The following table gives calculated values for the band gap and effective electron mass of 10 crystals that contain sulfur. The calculations were carried out in FLEUR MaX-R8.1 with LDA (VWN). It should be mentioned that the crystal structures were taken from an earlier relaxation with r2SCAN+D3(BJ). The mean atomic mass given in the table is not a result of the calculations. It follows directly from the chemical formula.

```
crystal,structure,mean atomic mass (u),band gap (eV),electron mass (mₑ)
HfTiS4,P3m1,59.10,0.3,0.980
Zr2PtS6,P-31m,63.32,1.1,0.963
ZrHfS4,P3m1,66.33,0.8,0.670
WMoSe2S2,Cm,83.64,0.8,0.570
HfSnS4,P3m1,70.91,1.0,0.554
HfPtS4,P3m1,83.64,0.6,0.540
Zr2HfSe3S3,P3m1,77.11,0.5,0.538
PtSnS4,C2/m,73.67,0.7,0.418
CuBiSCl2,Cmcm,75.10,0.6,0.407
Bi2TeS2,R-3m,121.94,1.0,0.160
```

The effective electron mass ranges from 0.160 mₑ for Bi2TeS2 to 0.980 mₑ for HfTiS4. The table suggests an inverse connection between mean atomic mass and effective electron mass. Crystals with a higher mean atomic mass usually show a smaller effective electron mass. The tendency does not hold for every pair. Compare WMoSe2S2 and PtSnS4: WMoSe2S2 has the higher mean atomic mass (83.64 u against 73.67 u), while its effective electron mass is larger (0.570 mₑ against 0.418 mₑ). Not every crystal in this list is known to be makeable. Calculations of this kind cannot decide that, and some of these crystals exist only on paper.